This entry collects band gaps for 7 crystals of space group P-4m2. The values come from TPSS calculations carried out in VASP. Structural relaxation was carried out separately, with PBEsol, before these values were calculated. The mean atomic mass column is derived from the formula, not from the calculations.

```
crystal     mean atomic mass (u)  band gap (eV)
GaTlBi2                      173          0.000
In2SbAs                      107          0.000
Co3Ni3PtW                     91          0.000
CsYCdN2                       72          0.376
ZrHfNi2Sn2                   104          0.392
LaNbO4                        49          1.439
LuNbO4                        55          1.532
```

Where the mean atomic mass is higher, the band gap is usually smaller, although the relation is not strict. Compare ZrHfNi2Sn2 and Co3Ni3PtW: the mean atomic mass is higher for ZrHfNi2Sn2 (104 u as opposed to 91 u), yet the band gap of ZrHfNi2Sn2 is larger, at 0.392 eV against 0.000 eV.

Not all of these crystals need be possible to make. Calculations like these do not decide that, and some exist only on paper.